### Computed defect formation energy and maximum shift of a host atom for arsenic interstitials in crystals that contain arsenic

All values in the table were calculated with PET-OMat-S using UPET. They cover the defect formation energy and maximum shift of a host atom of 12 arsenic interstitials in crystals that contain arsenic.

| crystal | crystal structure | defect | defect formation energy (eV) | max. shift of a host atom (Å) |
|---|---|---|---|---|
| Sr2As | I4/mmm | As interstitial, cell of 31 atoms | −0.9 | 1.208 |
| MgSnAs2 | I-42d | As interstitial, cell of 33 atoms | 1.7 | 1.359 |
| Al2Ga4SbAs5 | P3m1 | As interstitial, cell of 37 atoms | 2.0 | 1.722 |
| GaIn2SbAs2 | P3m1 | As interstitial, cell of 37 atoms | 2.0 | 0.914 |
| Al3Ga2Sb2As3 | R3m | As interstitial, cell of 31 atoms | 2.2 | 1.488 |
| InAs | zinc blende | As interstitial, cell of 33 atoms | 2.3 | 1.340 |
| AlInAsP | R3m | As interstitial, −1.5% biaxial strain in the (0001) plane, cell of 29 atoms | 2.6 | 1.212 |
| AlAs | wurtzite | As interstitial, cell of 49 atoms | 2.8 | 1.371 |
| Al2Ga5As7 | R3m | As interstitial, cell of 43 atoms | 2.9 | 1.248 |
| Ga3As2P | P3m1 | As interstitial, cell of 37 atoms | 3.1 | 1.418 |
| GaAs | zinc blende | As interstitial, cell of 33 atoms | 3.2 | 1.311 |
| BAs | zinc blende | As interstitial, cell of 33 atoms | 7.8 | 1.075 |

Sorting by defect formation energy leaves the maximum shift of a host atom without a recognizable pattern. Crystals that contain indium, 3 in total, average 1.155 Å in maximum shift of a host atom. The remaining crystals average 1.356 Å.

All defects are neutral. Energies refer to exchange of atoms with the pure elements.